Using CP2K with LDA, the electron affinity and minimum direct gap of 15 films that contain aluminium were calculated, and they are listed in the following table. All structures used here had first been relaxed with PBEsol.

| crystal | crystal structure | film | electron affinity (eV) | minimum direct gap (eV) |
|---|---|---|---|---|
| AlInAsP(11-20) | R3m | 4.1 Å | 3.86 | 1.98 |
| AlInSbAs(11-20) | P3m1 | 8.7 Å | 4.03 | 1.16 |
| GaAlAs2(010) | Cm | 4.0 Å | 3.83 | 1.88 |
| ScAlN2(11-20) | R-3m | 9.1 Å | 3.24 | 1.25 |
| AlIn2Sb2P(11-20) | P3m1 | 4.4 Å | 3.90 | 1.50 |
| Al2In2AsN3(010) | Cm | 8.8 Å | 4.63 | 0.63 |
| Al3InN4(010) | Cm | 4.8 Å | 4.40 | 1.12 |
| Al2Ga2InSb5(11-20) | R3m | 8.8 Å | 4.17 | 1.04 |
| AlGaO3(0001) | R-3 | 4.4 Å | 3.48 | 2.83 |
| GaAl3N4(010) | Cm | 7.8 Å | 3.48 | 2.48 |
| Ga3AlAs4(11-20) | R3m | 4.0 Å | 3.78 | 1.80 |
| AlGaInSb2P(110) | C222_1 | 17.2 Å | 3.90 | 0.76 |
| AlIn2As3(100) | Imm2 | 6.3 Å | 4.79 | 0.85 |
| AlIn2Sb2As(11-20) | P3m1 | 11.1 Å | 4.23 | 0.69 |
| Al5As4P(100) | I-4 | 4.5 Å | 4.96 | 0.70 |

The minimum direct gap and the electron affinity tend to move in opposite directions: a larger minimum direct gap usually goes with a smaller electron affinity. AlInAsP(11-20) and ScAlN2(11-20) break the pattern. The minimum direct gap is 1.98 eV for AlInAsP(11-20) and 1.25 eV for ScAlN2(11-20), yet the electron affinity of AlInAsP(11-20), 3.86 eV, is larger than the 3.24 eV of ScAlN2(11-20).